## Calculated values of lattice parameter a and density of states near the Fermi level across crystals of the CsCl type that contain molybdenum

For 13 crystals of the CsCl type that contain molybdenum, we report the lattice parameter a and density of states near the Fermi level as obtained from calculations with PBEsol, run in VASP.

```
crystal,a (Å),DOS within 0.2 eV of the Fermi level (states/eV per atom)
TiMo,3.125,1.67
IrMo,3.111,1.90
MgMo,3.210,1.51
TaMo,3.196,0.59
NiMo,2.958,1.54
NbMo,3.193,0.58
VMo,3.037,0.66
AgMo,3.176,1.34
RuMo,3.077,2.10
WMo,3.143,0.52
ZrMo,3.301,1.66
MnMo,2.954,1.46
AuMo,3.192,1.57
```

Among the crystals listed, the largest lattice parameter a belongs to ZrMo (3.301 Å) and the smallest lattice parameter a to MnMo (2.954 Å). There is no evident connection between the lattice parameter a and the density of states near the Fermi level of the crystals listed here.